For 10 antimony vacancies, outward shift of the neighbours and maximum shift of a host atom were calculated with VASP 6.6.1 at the PBE level, and the results are collected below.

| crystal | crystal structure | defect | mean outward shift of neighbours (Å) | max. shift of a host atom (Å) |
|---|---|---|---|---|
| AlGaInSb3 | P3m1 | Sb vacancy (next to 3 Ga and 1 In), cell of 23 atoms | -0.240 | 1.20 |
| AlGa5Sb6 | P3m1 | Sb vacancy (site 1 of 6), cell of 35 atoms | -0.298 | 0.94 |
| Li2PtSb | F-43m | Sb vacancy, cell of 31 atoms | -0.377 | 0.90 |
| Al2Ga2Sb2AsP | Pm | Sb vacancy (site 2 of 2), cell of 31 atoms | -0.250 | 0.89 |
| AlInSbAs | R3m | Sb vacancy, −1.2% biaxial strain in the (0001) plane, cell of 27 atoms | -0.252 | 0.72 |
| SbP | – | Sb vacancy, sheet, cell of 31 atoms | 0.085 | 0.67 |
| In2SbAs | P-4m2 | Sb vacancy, +2% biaxial strain in the (001) plane, cell of 31 atoms | -0.037 | 0.66 |
| GaAlSb2 | R3m | Sb vacancy (next to 1 Al and 3 Ga), cell of 27 atoms | -0.135 | 0.65 |
| GaIn3Sb4 | P-43m | Sb vacancy, cell of 31 atoms | -0.230 | 0.64 |
| BiSb3Te4Se2 | – | Sb vacancy (next to 3 Se and 3 Te), sheet, cell of 19 atoms | 0.097 | 0.30 |

Among these crystals, the Sb vacancy in BiSb3Te4Se2 has the largest outward shift of the neighbours (0.097 Å) and the Sb vacancy in Li2PtSb the smallest (-0.377 Å). Crystals with a larger outward shift of the neighbours mostly have a smaller maximum shift of a host atom, though not in every case. The trend does not hold for the Sb vacancy in SbP and the Sb vacancy in GaIn3Sb4. Although the Sb vacancy in SbP has the larger outward shift of the neighbours (0.085 Å against -0.230 Å), its maximum shift of a host atom is larger: 0.67 Å against 0.64 Å. Taking the 5 crystals that contain aluminium separately, their mean outward shift of the neighbours is -0.235 Å, and that of the others -0.092 Å.